# Calculated mean nearest-neighbour distance, density of states near the Fermi level and maximum atomic spin moment of crystals of space group Cm

Using VASP at the rev-vdW-DF2 level, I obtained the mean nearest-neighbour distance, density of states near the Fermi level and maximum atomic spin moment for 14 crystals of space group Cm, as tabulated below.

```
crystal     mean nearest-neighbour distance (Å)  DOS within 0.2 eV of the Fermi level (states/eV per atom)  max. spin moment of an atom (μB)
CuGeSn2O4                                2.0252                                                      0.454                              0.19
CuGeO2                                   1.9416                                                      0.429                              0.27
FeCuI4                                   2.7212                                                      1.083                              3.35
Mn3GeO4                                  2.0193                                                      0.469                              4.15
MnMoAs2Cl2                               2.4386                                                      0.482                              2.63
CrFeCl4                                  2.4174                                                      0.597                              3.59
CdNiGe2O4                                1.9503                                                      0.287                              1.19
CrFeBr4                                  2.5717                                                      0.733                              3.62
CrFeI4                                   2.7858                                                      1.011                              3.62
Ni3GeO4                                  1.9924                                                      0.451                              1.42
MnBeSbCl                                 2.2950                                                      0.173                              3.98
AlCo                                     2.4278                                                      0.846                              0.31
CrMoN3F3                                 1.7735                                                      0.208                              1.04
Mn2P2Te3S3                               2.3235                                                      0.343                              4.01
```

As a rule, though not without exceptions, the crystals with a larger mean nearest-neighbour distance are also those whose density of states near the Fermi level is higher. Compare MnBeSbCl and CuGeO2. The mean nearest-neighbour distance of MnBeSbCl is larger (2.2950 Å against 1.9416 Å), but its density of states near the Fermi level is lower (0.173 states/eV per atom against 0.429 states/eV per atom), contrary to the tendency.

Of all entries, FeCuI4 has the highest density of states near the Fermi level (1.083 states/eV per atom) and MnBeSbCl the lowest (0.173 states/eV per atom). Among the crystals, 4 contain iron. Their mean density of states near the Fermi level is 0.856 states/eV per atom, compared with 0.414 states/eV per atom for the others.